# Results for crystals that contain oxygen: band gaps

I ran r2SCAN calculations in VASP for 18 crystals that contain oxygen, and the table gives the resulting band gaps. The geometries used here come from an earlier relaxation with PBE. The mean atomic mass is not a result of the calculations. It follows directly from the formula.

```
crystal     structure  mean atomic mass (u)  band gap (eV)
In2CO            P3m1                    64            0.0
CuBiO3           R-3c                    64            0.0
TiTaO4          P-4m2                    49            0.0
Ca2ZrFeO6       Fm-3m                    32            0.0
HfMnFe4O8       F-43m                    42            0.0
Ca2NbVO6       P4/mmm                    32            0.0
HfNb3O8          Immm                    49            0.0
HfIrRu2O8        Pmmm                    58            0.0
NaInSO           Pmm2                    46            0.5
Mg2ZnCdO4      P4/mmm                    36            0.8
Ba2PbO4        I4/mmm                    78            1.5
LiCoO2         P6_3mc                    24            1.8
GaBiO3           C2/m                    65            2.0
SnSiO4        P-42_1m                    35            2.4
Ba2LaNbO6        C2/m                    60            3.5
HfSiO4        P-42_1m                    45            3.7
Sr2HfSi2O8       P4bm                    41            4.3
Mg7ZnO8          P2/m                    23            4.4
```

Although the mean atomic mass is almost identical for CuBiO3 (64 u) and GaBiO3 (65 u), the band gap differs markedly: 0.0 eV against 2.0 eV. The band gap does not follow the mean atomic mass in any recognisable pattern here. For the 3 crystals that contain silicon, the band gap averages 3.5 eV. The remaining crystals average 1.0 eV.